The table lists the electron affinity, minimum direct gap and ionisation energy of 17 films that contain calcium, all calculated with HSE06@PBE in GPAW. Before these calculations, we relax the crystal structures with PBE.

```
crystal            crystal structure    film  electron affinity (eV)  minimum direct gap (eV)  ionisation energy (eV)
CaO(001)                   rock salt  14.5 Å                   1.012                     4.32                     5.3
CaF2(111)                   fluorite  12.7 Å                   1.188                     8.89                     9.9
KCaCO3F(11-20)                 P-6m2  10.3 Å                   1.435                     5.66                     7.1
Ca2NCl(11-20)                  P-3m1   3.6 Å                   1.688                     1.76                     3.5
Ca2NF(11-20)                    R-3m   7.1 Å                   1.787                     1.85                     3.6
CaLiAs(10-10)                  P-62m  12.4 Å                   1.938                     1.39                     3.3
CaMgF4(010)                     Cmmm   7.1 Å                   2.198                     8.19                    10.4
Ca3Se2S(11-20)                 P-6m2   8.2 Å                   2.205                     3.27                     5.5
CaMg2Sb2(0001)                 P-3m1  22.7 Å                   2.465                     2.26                     4.2
CaMgGe(110)             half-Heusler   4.8 Å                   2.520                     1.01                     3.5
Ca2Zn2SeS3(11-20)               P3m1   4.2 Å                   2.602                     3.75                     6.3
CaWO4(001)                    I4_1/a   5.8 Å                   2.669                     6.11                     8.8
CaMgC4(010)                       Cm   7.4 Å                   2.707                     4.20                     6.8
CaMgH4(100)                   P2_1/m  11.5 Å                   2.713                     4.19                     6.5
CaZnF4(001)                   I4_1/a  11.2 Å                   3.013                     7.31                    10.3
Ca2PbO4(010)                    Pbam  14.9 Å                   3.489                     2.87                     6.2
CaZn2As2(10-11)                P-3m1   6.4 Å                   3.536                     1.63                     5.2
```

Here the electron affinity gives no clear guide to the ionisation energy. For CaMgF4(010) and Ca3Se2S(11-20), the electron affinity is almost equal at 2.198 eV and 2.205 eV, whereas the ionisation energy comes to 10.4 eV and 5.5 eV. Of all entries, CaZn2As2(10-11) shows the largest electron affinity (3.536 eV), while CaO(001) shows the smallest electron affinity (1.012 eV).